Calculated minimum optical phonon frequency and lattice parameter c of crystals of the CdI2 type

Here we consider 7 crystals of the CdI2 type and report their minimum optical phonon frequency and lattice parameter c, which were calculated at the PET-MAD-S 1.6+D3(BJ) level with UPET.

\begin{tabular}{lrr}
\hline
crystal & min. optical phonon at Γ (cm⁻¹) & c (Å) \\
\hline
PdO2 & 502.35 & 4.12 \\
PtO2 & 497.31 & 4.08 \\
SnS2 & 203.22 & 5.91 \\
ZrS2 & 174.24 & 5.79 \\
HfS2 & 170.77 & 5.86 \\
SnSe2 & 116.09 & 6.17 \\
MgBr2 & 98.46 & 6.21 \\
\hline
\end{tabular}

The lattice parameter c and the minimum optical phonon frequency broadly move in opposite directions: where the lattice parameter c is larger, the minimum optical phonon frequency is usually lower. Among the departures from this tendency is PdO2. Its lattice parameter c of 4.12 Å exceeds the 4.08 Å of PtO2, whereas its minimum optical phonon frequency (502.35 cm⁻¹) is higher than the 497.31 cm⁻¹ found for PtO2. The highest minimum optical phonon frequency in the table belongs to PdO2 (502.35 cm⁻¹), and the lowest to MgBr2 (98.46 cm⁻¹).